### Calculated ionisation energy, electron affinity and band gap of films that contain aluminium

The table lists the ionisation energy, electron affinity and band gap of 13 films that contain aluminium, as calculated with HSEsol in VASP. The crystal structures were relaxed beforehand with PBE.

| crystal | crystal structure | film | ionisation energy (eV) | electron affinity (eV) | band gap (eV) |
|---|---|---|---|---|---|
| Al2CS(11-20) | R3m | 3.5 Å | 5.46 | 2.8 | 2.7 |
| AlGa2As3(100) | I-4m2 | 10.2 Å | 5.55 | 4.1 | 1.4 |
| AlIn2As3(11-20) | P3m1 | 8.5 Å | 5.56 | 3.9 | 1.7 |
| Al2SbAs(11-20) | P3m1 | 6.3 Å | 5.58 | 4.4 | 1.2 |
| Al2InAs3(010) | Imm2 | 12.4 Å | 5.61 | 4.1 | 1.5 |
| AlAs(110) | zinc blende | 8.1 Å | 5.88 | 4.1 | 1.8 |
| ScAlN2(001) | – | 9 Å, Al at the surface | 6.04 | 4.5 | 1.5 |
| Al2InP2N(11-20) | P3m1 | 3.7 Å | 6.28 | 3.5 | 2.8 |
| Al3As2P(11-20) | P3m1 | 4.0 Å | 6.29 | 3.5 | 2.8 |
| Al2AsP(11-20) | R3m | 4.0 Å | 6.35 | 3.5 | 2.8 |
| AlN(10-10) | wurtzite | 10.8 Å | 6.55 | 2.8 | 3.8 |
| MgAlGaO4(11-20) | R3m | 6.3 Å | 7.37 | 3.3 | 4.0 |
| Al2O3(0001) | R-3c | 6.6 Å | 8.26 | 1.7 | 6.6 |

Where the band gap is larger, the electron affinity is, as a rule, smaller. Against this trend, the electron affinity of Al2InP2N(11-20) (3.5 eV) is larger than that of Al2CS(11-20) (2.8 eV), even though the band gap of Al2InP2N(11-20) (2.8 eV) is larger than that of Al2CS(11-20) (2.7 eV). The band gap ranges from 1.2 eV for Al2SbAs(11-20) to 6.6 eV for Al2O3(0001).